### A table of elastic constant C13 and elastic constant C33 for crystals that contain magnesium

Below are calculated values of the elastic constant C13 and elastic constant C33 for 14 crystals that contain magnesium, obtained with PET-OMat-S in UPET. The mean atomic mass is not a result of the calculations but follows directly from the formula.

```
crystal            C13 (GPa)  mean atomic mass (u)  C33 (GPa)
Mg2ReB6 (P6/mmm)       38.37                 33.30     344.64
Mg2Cd2TeS3 (P3m1)      35.14                 62.15      68.90
MgCu2 (P6/mmm)         47.65                 50.47      95.94
Mg2Zn5CdTe8 (R3m)      22.56                 94.30      74.89
MgZnO2 (I-42d)        104.87                 30.42     155.72
Mg3CdO4 (P-4m2)        95.72                 31.17     134.34
Mg2ZnN2 (I4/mmm)       45.86                 28.40     334.84
Mg4ZnCd3Te8 (R3m)      22.65                 95.04      58.53
MgGeN2 (I-42d)        121.82                 31.24     170.32
MgCuO2 (P3m1)          97.45                 29.96     256.57
CeMgBiSb (P4/nmm)      30.46                123.79      69.14
Mg4As2Se (P4/mmm)      19.13                 46.58     123.59
Mg5In3 (P3m1)          25.63                 58.25      61.94
Mg6BiAs3 (R-3m)        33.88                 57.96      44.75
```

The mean atomic mass and the elastic constant C33 broadly move in opposite directions: a higher mean atomic mass usually comes with a lower elastic constant C33. CeMgBiSb and Mg6BiAs3 go against this tendency: with a mean atomic mass of 123.79 u, CeMgBiSb exceeds Mg6BiAs3 (57.96 u) in this respect, yet its elastic constant C33, 69.14 GPa, is higher than that of Mg6BiAs3, 44.75 GPa. The highest elastic constant C33 in the table belongs to Mg2ReB6, at 344.64 GPa, while Mg6BiAs3 has the lowest, at 44.75 GPa. Taken as a group, the 3 crystals that contain tellurium average 67.44 GPa in elastic constant C33, against 162.89 GPa for all other entries.